Crystals that contain aluminium and their density, volume per atom and band gap

Below are 11 crystals that contain aluminium. Their density, volume per atom and band gap were calculated with optB88-vdW. The program was CP2K. Note the difference between the columns. The mean atomic mass follows from the formula, not from the calculations.

```
crystal       structure  density (g/cm³)  volume per atom (Å³)  band gap (eV)  mean atomic mass (u)
AlPt              P2_13            12.34                14.943            0.0                 111.0
AlGa5BiAs5         P3m1             5.18                25.599            0.0                  79.9
Y3AlC             Pm-3m             4.38                23.190            0.0                  61.1
Al2GaAs3          I-4m2             4.06                23.742            1.1                  58.1
AlAgS2             P3m1             4.40                18.756            1.6                  49.7
Al3Ag        Cu3Au type             4.54                17.281            0.0                  47.2
Y2Al2GaInN6          P1             5.00                13.855            2.3                  41.7
Ti3AlB2        P6_3/mmc             3.82                13.935            0.0                  32.0
Sc3AlN4          P2_1/m             4.22                10.710            0.3                  27.2
AlB7P8             Pmm2             2.11                17.276            0.5                  21.9
AlB7N8             Pmm2             2.31                 9.626            3.0                  13.4
```

The volume per atom and the mean atomic mass tend to rise together. There may be exceptions. The tendency does not hold for Al2GaAs3 and AlPt. The volume per atom of Al2GaAs3 is 23.742 Å³, that of AlPt is 14.943 Å³. The mean atomic mass of Al2GaAs3 is 58.1 u, that of AlPt is 111.0 u, so it is lower for Al2GaAs3.

3 crystals in the table contain nitrogen. Their mean volume per atom is 11.397 Å³. The mean for the others is 19.340 Å³. The largest volume per atom in the table belongs to AlGa5BiAs5, at 25.599 Å³. The smallest belongs to AlB7N8, at 9.626 Å³.